Crystals of three elements and their calculated density of states near the Fermi level, Fermi velocity, degree of spin polarisation near the Fermi level and maximum atomic spin moment

The following table holds calculated values. It gives the density of states near the Fermi level, Fermi velocity, degree of spin polarisation near the Fermi level and maximum atomic spin moment for 7 crystals of three elements. The calculations used PBE+D2 in Quantum ESPRESSO 7.5. Before these calculations, the structures were relaxed with another method. That method was PBE.

\begin{tabular}{lrrrrr}
\hline
crystal & structure & DOS within 0.2 eV of the Fermi level (states/eV per atom) & mean Fermi velocity (×10⁵ m/s) & degree of spin polarisation (\%) & max. spin moment of an atom (μB) \\
\hline
AlCoCu & P3m1 & 0.88 & 2.5 & 53.95 & 1.3 \\
AlCoAg & P3m1 & 0.78 & 3.0 & 51.08 & 1.3 \\
TiAlCo2 & P4/mmm & 0.55 & 3.0 & 35.73 & 0.5 \\
Ti2MnFe & P4/mmm & 0.62 & 3.9 & 45.73 & 0.8 \\
AlCoNi & P3m1 & 0.95 & 2.3 & 41.69 & 1.4 \\
MnPd2Sb & Heusler & 0.41 & 5.7 & 16.44 & 4.0 \\
MnNi2Sb & Heusler & 0.58 & 4.3 & 10.89 & 3.6 \\
\hline
\end{tabular}

No crystal in the table has a density of states near the Fermi level above that of AlCoNi, which is 0.95 states/eV per atom. None has a density of states near the Fermi level below that of MnPd2Sb, which is 0.41 states/eV per atom. Crystals with a higher density of states near the Fermi level mostly have a lower Fermi velocity.

Ti2MnFe and TiAlCo2 form an exception. Ti2MnFe has the higher density of states near the Fermi level of the two, with 0.62 states/eV per atom against 0.55 states/eV per atom. Its Fermi velocity, however, is higher, with 3.9 ×10⁵ m/s against 3.0 ×10⁵ m/s. 3 crystals in the table contain manganese. Their mean density of states near the Fermi level is 0.54 states/eV per atom. The mean for the other crystals is 0.79 states/eV per atom.